For 9 sheets that contain germanium, the table gives the minimum direct gap, electron affinity and ionisation energy obtained from HSE06 calculations in VASP 6.6.1. Relaxation of the crystal structures had been done beforehand with rev-vdW-DF2.

| crystal | form | minimum direct gap (eV) | electron affinity (eV) | ionisation energy (eV) |
|---|---|---|---|---|
| Sc2Ge2Se5 | 2 layers | 1.3 | 4.73 | 6.000 |
| Ge2BiSbSe5 | turned 180°, Se over Sb | 0.7 | 4.65 | 5.338 |
| La2GeI2 | single layer | 0.8 | 4.35 | 5.095 |
| GePbPBr | single layer | 1.5 | 4.29 | 5.518 |
| GeSe | 4 layers | 1.4 | 3.52 | 4.852 |
| GeSnS3 | single layer | 2.6 | 3.50 | 6.098 |
| TiGeO3 | single layer | 3.2 | 3.47 | 6.350 |
| GeS | 4 layers | 2.0 | 3.33 | 5.269 |
| GeC | parallel, C over C | 2.1 | 2.96 | 5.100 |

Taken over the whole table, a smaller electron affinity is mostly found together with a larger minimum direct gap. Compare GeSnS3 and GeS. Although the minimum direct gap of GeSnS3 is larger (2.6 eV against 2.0 eV), its electron affinity (3.50 eV) is larger than the 3.33 eV of GeS. Of the entries, 3 contain selenium, and their mean electron affinity is 4.30 eV, compared with 3.65 eV for the remaining crystals.